The table lists the defect formation energy, outward shift of the neighbours and gap between filled and empty levels of 13 point defects in crystals that contain germanium, calculated with PBEsol in VASP 6.6.1.

| crystal | crystal structure | defect | defect formation energy (eV) | mean outward shift of neighbours (Å) | gap between filled and empty levels (eV) |
|---|---|---|---|---|---|
| SiGe11 | P3m1 | Si-on-Ge antisite (site 8 of 11), cell of 48 atoms | 0.1 | -0.04 | 0.000 |
| Si5GeSn2 | Cmm2 | Si-on-Ge antisite, cell of 32 atoms | 0.1 | -0.04 | 0.124 |
| SiGe15 | P3m1 | Ge vacancy (site 10 of 15), cell of 47 atoms | 2.1 | -0.44 | 0.000 |
| Ti2Pt2SiGe | R3m | Ti-on-Pt antisite (next to 3 Ge, 1 Si and 4 Ti), cell of 24 atoms | 4.7 | 0.00 | 0.000 |
| Al2Ga2GeO8 | Cm | Ga vacancy (4-fold site), cell of 25 atoms | 9.5 | 0.05 | 0.000 |
| SiGe5N8 | Pm | Si-on-Ge antisite (site 4 of 5), cell of 28 atoms | -2.3 | -0.08 | 2.569 |
| Si4GeC5 | P3m1 | Ge-on-Si antisite (site 4 of 4), cell of 40 atoms | 1.3 | 0.06 | 1.566 |
| ZnGeP2 | P-4m2 | Zn-on-Ge antisite, cell of 32 atoms | 0.7 | -0.01 | 0.000 |
| LiTaGeO5 | C2/c | Ta vacancy, cell of 31 atoms | 19.3 | 0.12 | 0.099 |
| MgGeO3 | R32 | O vacancy (next to 2 Ge and 2 Mg), cell of 39 atoms | 5.4 | 0.00 | 1.466 |
| Si7Ge | R3m | Si vacancy (site 3 of 7), cell of 31 atoms | 2.5 | -0.16 | 0.000 |
| Si3Ge3N8 | R3 | Ge vacancy, cell of 27 atoms | 8.5 | 0.00 | 0.000 |
| Zr3Ge3N8 | R-3m | Zr vacancy (4-fold site), cell of 27 atoms | 10.6 | 0.27 | 0.218 |

The Zr vacancy in Zr3Ge3N8 has the largest outward shift of the neighbours in the table (0.27 Å), and the Ge vacancy in SiGe15 has the smallest outward shift of the neighbours (-0.44 Å). In general, the defect formation energy increases with the outward shift of the neighbours, though not in every case. The Si-on-Ge antisite in SiGe11 and the Ge vacancy in SiGe15 go against this. The Si-on-Ge antisite in SiGe11 has the larger outward shift of the neighbours (-0.04 Å against -0.44 Å), yet its defect formation energy, 0.1 eV, is lower than that of the Ge vacancy in SiGe15, 2.1 eV. Averaged over the 8 crystals that contain silicon, the outward shift of the neighbours is -0.09 Å. For the remaining crystals it is 0.09 Å.

Only neutral defects are considered, and the reference for exchanged atoms is the pure elements.